Listed here are 9 crystals that contain zinc with their formation energy and density. The values were calculated with SevenNet-0, using SevenNet. The column of mean atomic mass is fixed by the formula of each crystal and is not a computed result. Calculations of this kind do not show whether all of these crystals can be made, and some exist only on paper.

```json
[
  {"crystal": "Zn5HgTe6 (Cm)", "formation energy (eV/atom)": -0.44, "mean atomic mass (u)": 107.8, "density (g/cm³)": 5.8},
  {"crystal": "Zn3Hg2Se5 (Imm2)", "formation energy (eV/atom)": -0.50, "mean atomic mass (u)": 99.2, "density (g/cm³)": 6.2},
  {"crystal": "ZnGeTe2 (R-3m)", "formation energy (eV/atom)": -0.15, "mean atomic mass (u)": 98.3, "density (g/cm³)": 6.4},
  {"crystal": "Zn6SnPbO2 (Fm-3m)", "formation energy (eV/atom)": -0.10, "mean atomic mass (u)": 75.0, "density (g/cm³)": 7.5},
  {"crystal": "La2ZnSi3Ge3 (Amm2)", "formation energy (eV/atom)": -0.39, "mean atomic mass (u)": 71.7, "density (g/cm³)": 5.6},
  {"crystal": "MgZn3Se4 (P3m1)", "formation energy (eV/atom)": -0.85, "mean atomic mass (u)": 67.0, "density (g/cm³)": 4.6},
  {"crystal": "Zn2GaCuS4 (I-42m)", "formation energy (eV/atom)": -0.69, "mean atomic mass (u)": 49.0, "density (g/cm³)": 4.1},
  {"crystal": "Mg2Zn3CdO6 (C2)", "formation energy (eV/atom)": -1.78, "mean atomic mass (u)": 37.8, "density (g/cm³)": 4.8},
  {"crystal": "ZnCuF4 (I4/mcm)", "formation energy (eV/atom)": -1.80, "mean atomic mass (u)": 34.2, "density (g/cm³)": 5.1}
]
```

No crystal in the table exceeds the formation energy of Zn6SnPbO2, which is −0.10 eV/atom, and none falls below that of ZnCuF4, which is −1.80 eV/atom. A higher formation energy generally goes with a higher density in this table, with some exceptions. One exception is Zn2GaCuS4: its formation energy of −0.69 eV/atom is higher than the −1.80 eV/atom of ZnCuF4, but its density, 4.1 g/cm³, is lower than that of ZnCuF4, 5.1 g/cm³. A further exception is found in La2ZnSi3Ge3 and Zn3Hg2Se5. Although the formation energy of La2ZnSi3Ge3 is higher, at −0.39 eV/atom compared with −0.50 eV/atom, its density (5.6 g/cm³) is lower than that of Zn3Hg2Se5 (6.2 g/cm³).